## Calculated values of density and volume per atom for crystals of space group P-3m1 that contain silver

We calculated the density and volume per atom of 10 crystals of space group P-3m1 that contain silver with PBE in the unnamed code. The table reports the results. The mean atomic mass in the table comes from the chemical formula, not from the calculations.

| crystal | mean atomic mass (u) | density (g/cm³) | volume per atom (Å³) |
|---|---|---|---|
| In3Ag5 | 110.5 | 8.677 | 21.1 |
| CuAg3Sn4 | 107.7 | 7.873 | 22.7 |
| Ag2PtF6 | 58.3 | 6.901 | 14.0 |
| Ag3Br2F | 83.7 | 6.577 | 21.1 |
| ScAlAg2O4 | 44.0 | 5.728 | 12.7 |
| Al3Ag2 | 59.3 | 5.404 | 18.2 |
| Al6NiAg3 | 54.4 | 5.317 | 17.0 |
| LiAgB2C2 | 26.7 | 5.007 | 8.9 |
| Al6Ni3Ag | 44.6 | 4.976 | 14.9 |
| V2Ag4O7 | 49.6 | 4.766 | 17.3 |

The density ranges from 4.766 g/cm³ for V2Ag4O7 to 8.677 g/cm³ for In3Ag5. Crystals with a higher density tend to have a higher mean atomic mass as well. Compare ScAlAg2O4 with Al6NiAg3. The density is 5.728 g/cm³ for ScAlAg2O4 and 5.317 g/cm³ for Al6NiAg3. The mean atomic mass, however, is 44.0 u for ScAlAg2O4 and 54.4 u for Al6NiAg3, so it is lower for ScAlAg2O4. Heavier atoms would by themselves make Al6NiAg3 denser than ScAlAg2O4. The atoms of Al6NiAg3, however, take up more space. The volume per atom is 17.0 Å³ for Al6NiAg3 and 12.7 Å³ for ScAlAg2O4. This is why Al6NiAg3 is the less dense crystal. A mean density of 5.356 g/cm³ holds for the 4 crystals that contain aluminium. The rest have a mean of 6.633 g/cm³.